# Calculated formation energy, density, density of states near the Fermi level and net spin moment per atom of crystals of space group P-6m2

Calculations were carried out with VASP at the LDA level for 11 crystals of space group P-6m2. The formation energy, density, density of states near the Fermi level and net spin moment per atom obtained are listed below. Volumes calculated with LDA are usually slightly smaller than measured ones, so the densities come out slightly too high. Calculations of this kind do not establish that every crystal listed can be made. Some of them exist only on paper.

| crystal | formation energy (eV/atom) | density (g/cm³) | DOS within 0.2 eV of the Fermi level (states/eV per atom) | net moment per atom (μB) |
|---|---|---|---|---|
| ZrReTe2S2 | -0.7123 | 7.552 | 0.851 | 0.000 |
| ReWSe2S2 | -0.5094 | 8.858 | 0.508 | 0.000 |
| ReMoSe2S2 | -0.5740 | 7.602 | 0.538 | 0.000 |
| CoPdRu2Si2 | -0.3202 | 9.469 | 1.019 | 0.000 |
| VMoTe2S2 | -0.6297 | 6.681 | 0.639 | 0.000 |
| VCu2BrN2 | -0.2728 | 6.913 | 0.863 | 0.021 |
| MnNi3B2C2 | 0.2363 | 7.299 | 0.607 | 0.045 |
| CoRu5 | 0.0485 | 12.336 | 0.926 | 0.151 |
| MnPd3B2C2 | 0.4440 | 8.779 | 0.355 | 0.185 |
| Co2IBr3 | -0.2402 | 5.790 | 1.628 | 0.409 |
| InTlCo4 | 0.4164 | 11.565 | 1.817 | 0.622 |

The mean net spin moment per atom is 0.295 μB for the 4 crystals that contain cobalt and 0.036 μB for those that do not. Where the net spin moment per atom is larger, the formation energy is mostly higher too. Not every pair fits. For Co2IBr3 the net spin moment per atom is 0.409 μB and the formation energy is -0.2402 eV/atom. For MnNi3B2C2 they are 0.045 μB and 0.2363 eV/atom. The formation energy of Co2IBr3 is lower, although its net spin moment per atom is larger.